## Outward shift of the neighbours and maximum shift of a host atom of point defects in crystals that contain tin

The following table gives calculated values of outward shift of the neighbours and maximum shift of a host atom for 12 point defects in crystals that contain tin. All values were obtained with r2SCAN in GPAW.

```
crystal       crystal structure                                                     defect  mean outward shift of neighbours (Å)  max. shift of a host atom (Å)
Ge4SnTe3Se2                  Cm          Ge-on-Se antisite (site 2 of 2), cell of 30 atoms                                −0.151                            0.2
Si6GeSn                     R3m                               Ge vacancy, cell of 31 atoms                                −0.372                            1.2
Si7Sn                     P-43m         Sn-on-Si antisite (next to 4 Si), cell of 32 atoms                                 0.174                            0.2
SiGeSn                     P3m1                Sn vacancy (next to 4 Ge), cell of 23 atoms                                −0.293                            0.5
Si10Ge12SnPb                 P1                Si vacancy (site 5 of 10), cell of 23 atoms                                −0.286                            0.5
ZrTiPt2Sn2                  R3m                        Pt-on-Ti antisite, cell of 24 atoms                                 0.058                            0.1
Si3Ge2Sn2C3                P3m1           C-on-Si antisite (site 3 of 3), cell of 30 atoms                                −0.304                            0.3
YAuSn              half-Heusler                         Y-on-Au antisite, cell of 24 atoms                                 0.113                            0.2
SiGeSn2O8                  Immm  O vacancy (next to 1 Ge, 1 Si and 1 Sn), cell of 23 atoms                                −0.181                            0.7
Cu2ZnSnS4                   I-4                 Cu vacancy (site 2 of 2), cell of 31 atoms                                −0.052                            0.1
Si5Ge6Sn                     Pm                 Si vacancy (site 2 of 5), cell of 23 atoms                                −0.123                            0.5
Si5Ge4Sn3                  P3m1          Ge-on-Sn antisite (site 3 of 3), cell of 36 atoms                                −0.137                            0.1
```

The outward shift of the neighbours is largest for the Sn-on-Si antisite in Si7Sn, at 0.174 Å, and smallest for the Ge vacancy in Si6GeSn, at −0.372 Å. The outward shift of the neighbours and the maximum shift of a host atom move in opposite directions in most cases, though not in every pair of crystals. The Sn-on-Si antisite in Si7Sn departs from this trend. Its outward shift of the neighbours is larger than that of the Cu vacancy in Cu2ZnSnS4 (0.174 Å against −0.052 Å), yet its maximum shift of a host atom is larger (0.2 Å against 0.1 Å). A similar exception is presented by the Y-on-Au antisite in YAuSn and the Ge-on-Sn antisite in Si5Ge4Sn3. Of the two, the Y-on-Au antisite in YAuSn has the larger outward shift of the neighbours (0.113 Å and −0.137 Å, respectively), while its maximum shift of a host atom of 0.2 Å is nonetheless larger than the value of 0.1 Å obtained for the Ge-on-Sn antisite in Si5Ge4Sn3.